# Crystals of space group I4/mmm: mean nearest-neighbour distance and density

Calculations with PET-MAD-S 1.6 in UPET 0.3.1 give the mean nearest-neighbour distance and density shown here. The set holds 12 crystals of space group I4/mmm. Mean atomic mass needs no calculation. The formula alone gives it.

| crystal | mean nearest-neighbour distance (Å) | density (g/cm³) | mean atomic mass (u) |
|---|---|---|---|
| ZrSi3 | 2.667 | 4.74 | 43.9 |
| Na3Sb | 3.220 | 3.08 | 47.7 |
| ZrNb3N4 | 2.226 | 7.94 | 53.2 |
| MoN | 2.090 | 7.87 | 55.0 |
| NiCu3 | 2.502 | 9.28 | 62.3 |
| GaCu2 | 2.540 | 8.68 | 65.6 |
| HfNb2N3 | 2.193 | 10.04 | 67.7 |
| W2S5O | 2.175 | 4.89 | 68.0 |
| Zr3Ta2CN4 | 2.234 | 9.97 | 70.4 |
| BaRh2Ge2 | 2.639 | 7.49 | 97.7 |
| InAu8Pd4Bi3 | 2.867 | 14.97 | 171.4 |
| Hf2Au | 2.967 | 15.14 | 184.7 |

At the top of the range is Na3Sb, with the largest mean nearest-neighbour distance: 3.220 Å. At the bottom is MoN, with 2.090 Å. Mean nearest-neighbour distance and mean atomic mass do not follow each other in any clear way in this set.